# Computed Fermi velocity and mean nearest-neighbour distance for crystals that contain silicon

The following table holds 9 crystals that contain silicon together with their Fermi velocity and mean nearest-neighbour distance, all calculated by me with LAK in VASP 6.6.1.

| crystal | mean Fermi velocity (×10⁵ m/s) | mean nearest-neighbour distance (Å) |
|---|---|---|
| SiSn (I-4m2) | 12.763 | 2.78 |
| CoSi2 (fluorite) | 7.722 | 2.31 |
| YSi2 (P6/mmm) | 7.590 | 2.59 |
| CaSi2 (P6/mmm) | 7.223 | 2.60 |
| CaSi2 (fluorite) | 6.017 | 2.88 |
| HfTaSiC (R3m) | 4.210 | 2.36 |
| TiSi (I-4m2) | 4.118 | 2.53 |
| TiNbSi2 (R-3m) | 3.981 | 2.56 |
| TiMoSi (half-Heusler) | 2.060 | 2.61 |

Knowing the Fermi velocity of a crystal in this table tells me little about its mean nearest-neighbour distance. Among these crystals, the Fermi velocity of SiSn is highest, at 12.763 ×10⁵ m/s, while that of TiMoSi is lowest, at 2.060 ×10⁵ m/s. Averaged over the 3 crystals that contain titanium, the Fermi velocity is 3.386 ×10⁵ m/s. The remaining crystals average 7.588 ×10⁵ m/s.